### Computed mean nearest-neighbour distance, band gap and formation energy across crystals of space group R3

Here are 9 crystals of space group R3 with their mean nearest-neighbour distance, band gap and formation energy. Every value was computed with PBEsol, and the runs were done in the unnamed plane-wave code.

| crystal | mean nearest-neighbour distance (Å) | band gap (eV) | formation energy (eV/atom) |
|---|---|---|---|
| TiNiBi2Te6 | 2.748 | 0.00 | −0.18 |
| SrSiP | 2.610 | 0.00 | −0.49 |
| Pd4Si3Ge | 2.546 | 0.00 | −0.44 |
| Nb3V3CoRh | 2.477 | 0.00 | −0.18 |
| Al4CoNi3 | 2.384 | 0.00 | −0.58 |
| MnCrIr6Si8 | 2.380 | 0.00 | −0.55 |
| Sr2Al3Ge3PbH3 | 2.111 | 0.29 | −0.31 |
| Y2Ti4O9 | 2.009 | 0.00 | −3.08 |
| Mg2HfGeO6 | 1.958 | 3.98 | −2.67 |

Sorting the table by mean nearest-neighbour distance shows that the formation energy mostly increases along with it, in the sense that a larger mean nearest-neighbour distance tends to go with a higher formation energy. An exception to this trend shows up with SrSiP and Nb3V3CoRh. Although SrSiP has the larger mean nearest-neighbour distance of the two (2.610 Å against 2.477 Å), its formation energy is lower, at −0.49 eV/atom against −0.18 eV/atom. Al4CoNi3 does not follow the tendency either. Its mean nearest-neighbour distance of 2.384 Å is larger than the 2.111 Å of Sr2Al3Ge3PbH3, while its formation energy of −0.58 eV/atom is lower than that of Sr2Al3Ge3PbH3, which is −0.31 eV/atom.